## Minimum direct gap, surface energy and electron affinity of films that contain germanium

Each row gives one of 7 films that contain germanium, with the minimum direct gap, surface energy and electron affinity calculated with PBE+D3(BJ) in CP2K 2026.2.

| crystal | crystal structure | film | minimum direct gap (eV) | surface energy (J/m²) | electron affinity (eV) |
|---|---|---|---|---|---|
| GeSnO4(100) | P-42_1m | 9.2 Å | 1.30 | 1.2 | 6.655 |
| GeO2(0001) | P3_221 | 7.6 Å | 2.62 | 1.1 | 5.745 |
| Ga2SiGeO7(010) | Cm | 12.2 Å | 2.13 | 1.5 | 5.403 |
| Ge3N4(0001) | P6_3/m | 7.8 Å | 0.66 | 2.2 | 5.346 |
| GeSnPbC(11-20) | R3m | 4.1 Å | 0.57 | 0.7 | 4.107 |
| Si2GeC(11-20) | R3m | 3.5 Å | 1.07 | 1.1 | 4.052 |
| SiGeC(010) | Imm2 | 3.4 Å | 0.35 | 1.1 | 3.622 |

GeSnO4(100) has the largest electron affinity in the table (6.655 eV). The smallest belongs to SiGeC(010) (3.622 eV). As a rule, the electron affinity is larger where the minimum direct gap is larger, with some exceptions. GeO2(0001) has a larger minimum direct gap than GeSnO4(100) (2.62 eV against 1.30 eV). Its electron affinity, at 5.745 eV, is nevertheless smaller than the 6.655 eV of GeSnO4(100).